The table below collects the calculated basal-plane Drude plasma energy and basal-plane product of resistivity and mean free path of 11 crystals of two elements, obtained with PBE in SIESTA. Structural relaxation preceded these calculations and was done with PBEsol. Only the mean atomic mass was not calculated, since it follows directly from the formula.

```
crystal,structure,mean atomic mass (u),basal-plane Drude plasma energy (eV),basal-plane product of resistivity and mean free path (×10⁻¹⁶ Ω m²)
InBi,P4/nmm,161.9,4.400,25.449
CuRh,P4/mmm,83.2,7.232,4.025
MoC,WC type,54.0,4.470,15.016
AlCu,P3m1,45.3,6.873,10.281
CuAu,P4/mmm,130.3,8.381,8.007
Y2C,R-3m,63.3,2.914,14.347
NaHg2,P6/mmm,141.4,6.226,14.477
AlCu,P4/mmm,45.3,7.484,9.527
CaLi,CsCl type,23.5,5.525,11.048
AuBi,P4/mmm,203.0,8.651,8.604
IrRu,R-3m,146.6,10.102,3.861
```

A higher basal-plane Drude plasma energy is, for the most part, accompanied by a smaller basal-plane product of resistivity and mean free path. For MoC, the basal-plane Drude plasma energy of 4.470 eV exceeds the 2.914 eV of Y2C, yet its basal-plane product of resistivity and mean free path is larger, 15.016 ×10⁻¹⁶ Ω m² against 14.347 ×10⁻¹⁶ Ω m², contrary to the trend. Although InBi and MoC are almost alike in basal-plane Drude plasma energy, at 4.400 eV and 4.470 eV, their basal-plane products of resistivity and mean free path of 25.449 ×10⁻¹⁶ Ω m² and 15.016 ×10⁻¹⁶ Ω m² are clearly apart.